Outward shift of the neighbours and maximum shift of a host atom for a set of point defects in crystals that contain germanium

The table below gives outward shift of the neighbours and maximum shift of a host atom for 20 point defects in crystals that contain germanium, calculated with MACE-MPA-0 using MACE.

```
crystal	crystal structure	defect	mean outward shift of neighbours (Å)	max. shift of a host atom (Å)
Si7Ge3	R3m	Ge vacancy (site 3 of 3), cell of 29 atoms	-0.35	0.4
SiGe15	P3m1	Ge vacancy (site 10 of 15), cell of 47 atoms	-0.35	0.4
Si2GeO6	C2	O vacancy (site 2 of 3), cell of 35 atoms	-0.29	0.6
Ge3C	R3m	C vacancy, cell of 27 atoms	-0.22	1.6
Ge7Te6Se	R3	Ge-on-Te antisite (site 2 of 2), cell of 28 atoms	-0.22	0.3
GeTe	Cm	Ge-on-Te antisite, −1.6% biaxial strain in the (10-10) plane, cell of 32 atoms	-0.21	0.3
SiGe	P3m1	Ge vacancy (site 4 of 4), cell of 31 atoms	-0.19	0.2
Si3Ge4Sn	Amm2	Si-on-Sn antisite, −2% biaxial strain in the (001) plane, cell of 32 atoms	-0.18	0.2
Si3Ge3N8	Cc	N vacancy (site 6 of 8), cell of 27 atoms	-0.08	0.3
Si5GeN8	R-3m	N vacancy (next to 1 Ge and 3 Si), cell of 27 atoms	-0.03	0.5
SiGeSn2O8	Immm	O vacancy (next to 1 Si and 2 Sn), cell of 23 atoms	-0.03	0.2
TiGeO4	Cmmm	Ge-on-Ti antisite, cell of 24 atoms	-0.03	0.0
Ta3Si4Ge2	C2	Si vacancy (next to 5 Si and 5 Ta), cell of 26 atoms	-0.02	0.1
W2MoSi5Ge	Cm	Mo-on-W antisite (next to 3 Ge and 7 Si), cell of 27 atoms	-0.01	0.0
Si3Ge5	P3m1	Ge-on-Si antisite (site 2 of 3), cell of 32 atoms	0.03	0.0
Zr4ZnGeC2	P-6m2	C vacancy, cell of 31 atoms	0.05	0.1
Si3GeO8	Cmmm	Ge-on-Si antisite (site 1 of 2), cell of 24 atoms	0.07	0.1
TiGe2SnO8	Cmmm	Sn-on-Ge antisite, cell of 24 atoms	0.11	0.1
MgZnGe2O6	R3	Zn-on-Ge antisite (site 2 of 2), cell of 40 atoms	0.13	0.2
Si3Ge2SnN8	Pm	Sn-on-Si antisite (site 3 of 3), cell of 28 atoms	0.22	0.2
```

As a rule, the maximum shift of a host atom is smaller where the outward shift of the neighbours is larger. This is a tendency, not a strict law. The Zn-on-Ge antisite in MgZnGe2O6 and the Ge-on-Ti antisite in TiGeO4 go against this tendency. The Zn-on-Ge antisite in MgZnGe2O6 has the larger outward shift of the neighbours of the two (0.13 Å against -0.03 Å), yet its maximum shift of a host atom (0.2 Å) is larger than that of the Ge-on-Ti antisite in TiGeO4 (0.0 Å). Compare the Sn-on-Si antisite in Si3Ge2SnN8 with the Mo-on-W antisite in W2MoSi5Ge as well: the Sn-on-Si antisite in Si3Ge2SnN8 has the larger outward shift of the neighbours of the two, 0.22 Å against -0.01 Å, and still its maximum shift of a host atom, 0.2 Å, is larger than the 0.0 Å found for the Mo-on-W antisite in W2MoSi5Ge.